**Results for crystals that contain phosphorus: Debye temperature, bulk modulus, maximum zone-centre phonon frequency without LO shift and density**

Here we have 9 crystals that contain phosphorus. Their Debye temperature, bulk modulus, maximum zone-centre phonon frequency without LO shift and density were computed with PBE, using VASP 6.6.1.

```
crystal	elastic Debye temperature (K)	bulk modulus (GPa)	max. phonon at Γ, no LO shift (cm⁻¹)	density (g/cm³)
Sr2PH (P4/mmm)	312	39	832.4	3.415
InBP2 (P-4m2)	451	93	627.9	4.309
Al3GaP2N2 (Pm)	602	120	620.1	3.284
Sr6BiPN2 (Fm-3m)	307	46	389.2	4.760
Ni3P2Cl2 (C2/m)	346	80	372.9	4.775
Al4Sb3P (P-43m)	319	56	350.7	3.790
Hf2P2S (P-3m1)	235	62	334.8	7.795
In5AsP4 (Imm2)	278	59	319.7	4.747
Al2AsP (R-3m)	454	91	317.4	3.803
```

The Debye temperature runs from 235 K for Hf2P2S up to 602 K for Al3GaP2N2. The bulk modulus and the Debye temperature tend to go up together: where the bulk modulus is higher, the Debye temperature is mostly higher as well. The tendency does not hold for Hf2P2S and Sr2PH. The bulk modulus is 62 GPa for Hf2P2S and 39 GPa for Sr2PH, while the Debye temperature is 235 K and 312 K respectively, so the Debye temperature of Hf2P2S is lower. The 3 crystals that contain aluminium have a mean Debye temperature of 458 K, and the others one of 322 K.